Calculations with PBEsol in the unnamed plane-wave code were carried out for 6 crystals that contain gallium, and the resulting static permittivity and formation energy are tabulated below.

| crystal | structure | static relative permittivity | formation energy (eV/atom) |
|---|---|---|---|
| Sc2AlGaN4 | I-4 | 12 | -1.290 |
| MgGa2O4 | R3m | 11 | -2.194 |
| Mg2AlGa3O8 | Cm | 10 | -2.399 |
| MgAlGaO4 | Cm | 10 | -2.607 |
| Mg2Al3GaO8 | Cm | 9 | -2.779 |
| Li3Al2GaO6 | Cm | 9 | -2.294 |

A formation energy of -1.290 eV/atom is calculated for Sc2AlGaN4, the highest value in the table. The lowest, -2.779 eV/atom, belongs to Mg2Al3GaO8. Where the static permittivity is higher, the formation energy is usually higher too. An exception is MgAlGaO4: its static permittivity is higher than that of Li3Al2GaO6 (10 against 9), yet its formation energy is lower (-2.607 eV/atom against -2.294 eV/atom).